**Band gaps of crystals of three elements**

For 16 crystals of three elements, the table gives the band gaps as calculated with LDA in PySCF. All structures come from a prior relaxation with PBE. Unlike the other values, the mean atomic mass follows directly from the formula.

```
crystal          structure  band gap (eV)  mean atomic mass (u)
Ta3AgW4                 Pm          0.000                   173
Sn3Te2S              P-3m1          0.000                   107
HfTa3Si4              Pmm2          0.000                   104
In2SeS              Pmn2_1          1.064                    85
W2Mo3N5              P-6m2          0.000                    73
NbW2Si6               C2/m          0.000                    70
CaHfO3    cubic perovskite          3.550                    53
K2SnCl6              Fm-3m          2.116                    46
Al2SeS              Pmn2_1          1.647                    41
KNbO3     cubic perovskite          1.349                    36
RbClO3                 R3m          5.143                    34
Al5AsP4                R3m          1.312                    33
Si7PbC8               P3m1          0.167                    31
GaAlN2                P3m1          2.672                    31
Si7GeC8               P3m1          2.041                    23
Li8TiO6                R-3          3.271                    13
```

The 4 crystals that contain oxygen have a mean band gap of 3.328 eV, the others one of 0.918 eV. Crystals with a higher mean atomic mass mostly have a smaller band gap. One departure is seen for CaHfO3, whose mean atomic mass of 53 u is higher than the 31 u of Si7PbC8, while its band gap of 3.550 eV is larger than the 0.167 eV of Si7PbC8. A further case is K2SnCl6, which has a higher mean atomic mass than Al5AsP4 (46 u and 33 u) but a band gap that is larger than the one for Al5AsP4 (2.116 eV versus 1.312 eV).